# Calculated density of states near the Fermi level and c-axis product of resistivity and mean free path of crystals of space group I4/mmm

Calculations with PBEsol in the unnamed plane-wave code were carried out for 11 crystals of space group I4/mmm. The resulting density of states near the Fermi level and c-axis product of resistivity and mean free path are summarized in the table.

```
crystal	DOS within 0.2 eV of the Fermi level (states/eV per atom)	c-axis product of resistivity and mean free path (×10⁻¹⁶ Ω m²)
V2Mo	1.1	5.5
AlCuPd2	0.2	6.8
In	0.4	7.0
Nb2Mo	0.9	7.0
TiAl4Cu	0.9	7.4
AlCuPt2	0.2	7.4
Au2Pd	0.3	9.3
Ti2Mo	1.6	9.9
Hf2Mo	1.4	10.1
Au2Sn	0.3	16.7
Al4CuMo	0.2	18.2
```

A clear correlation between density of states near the Fermi level and c-axis product of resistivity and mean free path is not found in the present data. The c-axis product of resistivity and mean free path is largest for Al4CuMo (18.2 ×10⁻¹⁶ Ω m²) and smallest for V2Mo (5.5 ×10⁻¹⁶ Ω m²).